# Films that contain nitrogen: minimum direct gap and electron affinity

The table below lists the calculated minimum direct gap and electron affinity of 13 films that contain nitrogen, obtained with r2SCAN in the unnamed code. The crystal structures used here had previously been relaxed with PBE.

```json
[
  {"crystal": "AlGa5N6(10-10)", "crystal structure": "P31m", "film": "14.4 Å", "minimum direct gap (eV)": 2.349, "electron affinity (eV)": 3.79},
  {"crystal": "In5AsN4(100)", "crystal structure": "Imm2", "film": "3.7 Å", "minimum direct gap (eV)": 1.692, "electron affinity (eV)": 3.99},
  {"crystal": "Ga3InN4(010)", "crystal structure": "Cm", "film": "8.3 Å", "minimum direct gap (eV)": 1.351, "electron affinity (eV)": 4.42},
  {"crystal": "Sc3Al2N5(010)", "crystal structure": "Immm", "film": "8.9 Å", "minimum direct gap (eV)": 1.252, "electron affinity (eV)": 2.77},
  {"crystal": "ScAlGaN3(010)", "crystal structure": "C2/c", "film": "4.6 Å", "minimum direct gap (eV)": 1.149, "electron affinity (eV)": 3.13},
  {"crystal": "ZnSnN2(100)", "crystal structure": "Pca2_1", "film": "8.9 Å", "minimum direct gap (eV)": 0.442, "electron affinity (eV)": 4.92},
  {"crystal": "In4P3N(11-20)", "crystal structure": "R3m", "film": "10.2 Å", "minimum direct gap (eV)": 0.802, "electron affinity (eV)": 4.62},
  {"crystal": "ScInN2(11-20)", "crystal structure": "R-3m", "film": "6.5 Å", "minimum direct gap (eV)": 0.273, "electron affinity (eV)": 4.17},
  {"crystal": "In5As4N(11-20)", "crystal structure": "R3m", "film": "4.2 Å", "minimum direct gap (eV)": 1.713, "electron affinity (eV)": 3.79},
  {"crystal": "GaIn2As2N(100)", "crystal structure": "Imm2", "film": "7.8 Å", "minimum direct gap (eV)": 0.985, "electron affinity (eV)": 4.16},
  {"crystal": "Au4N3F3(100)", "crystal structure": "C2", "film": "9.0 Å", "minimum direct gap (eV)": 0.453, "electron affinity (eV)": 5.82},
  {"crystal": "GaIn3N4(010)", "crystal structure": "Cm", "film": "8.7 Å", "minimum direct gap (eV)": 0.733, "electron affinity (eV)": 4.82},
  {"crystal": "GaInN2(11-20)", "crystal structure": "R3m", "film": "8.5 Å", "minimum direct gap (eV)": 0.853, "electron affinity (eV)": 4.60}
]
```

As a rule, though not without exceptions, a larger electron affinity goes with a smaller minimum direct gap in this table. In5AsN4(100) runs against this trend. Its electron affinity is larger than that of ScAlGaN3(010) (3.99 eV against 3.13 eV), yet its minimum direct gap is larger (1.692 eV against 1.149 eV). Reading down the column, AlGa5N6(10-10) has the largest minimum direct gap, 2.349 eV, and ScInN2(11-20) the smallest, 0.273 eV.